### Calculated maximum zone-centre phonon frequency without LO shift, c-axis product of resistivity and mean free path and volume per atom for crystals of space group P-6m2

The table below lists maximum zone-centre phonon frequency without LO shift, c-axis product of resistivity and mean free path and volume per atom for 9 crystals of space group P-6m2, calculated with PBEsol in VASP 6.6.1. The mean atomic mass in the table is not a result of the calculations. It follows directly from the chemical formula.

| crystal | max. phonon at Γ, no LO shift (cm⁻¹) | c-axis product of resistivity and mean free path (×10⁻¹⁶ Ω m²) | mean atomic mass (u) | volume per atom (Å³) |
|---|---|---|---|---|
| PtRu5 | 271.9 | 7.865 | 116.7 | 13.615 |
| Ag2AuPd | 196.3 | 13.138 | 129.8 | 16.162 |
| InCu2Sb | 232.9 | 14.514 | 90.9 | 18.326 |
| BaPtSb | 178.7 | 53.743 | 151.4 | 29.028 |
| CoCu2Ag | 264.7 | 9.391 | 73.5 | 12.627 |
| In2Ni3Sn | 253.5 | 7.220 | 87.4 | 16.774 |
| Zn3Pt | 222.4 | 9.331 | 97.8 | 14.284 |
| CuRh3 | 257.8 | 5.588 | 93.1 | 13.144 |
| InAg2Sb | 188.7 | 16.187 | 113.1 | 22.363 |

In general, the c-axis product of resistivity and mean free path is smaller where the maximum zone-centre phonon frequency without LO shift is higher. PtRu5 and CuRh3 do not follow the tendency. The maximum zone-centre phonon frequency without LO shift is 271.9 cm⁻¹ for PtRu5 and 257.8 cm⁻¹ for CuRh3, so higher for PtRu5, while the c-axis product of resistivity and mean free path of PtRu5 (7.865 ×10⁻¹⁶ Ω m²) is larger than that of CuRh3 (5.588 ×10⁻¹⁶ Ω m²). A further exception concerns CoCu2Ag and In2Ni3Sn. CoCu2Ag has the higher maximum zone-centre phonon frequency without LO shift of the two (264.7 cm⁻¹ against 253.5 cm⁻¹), yet its c-axis product of resistivity and mean free path is larger than that of In2Ni3Sn (9.391 ×10⁻¹⁶ Ω m² against 7.220 ×10⁻¹⁶ Ω m²).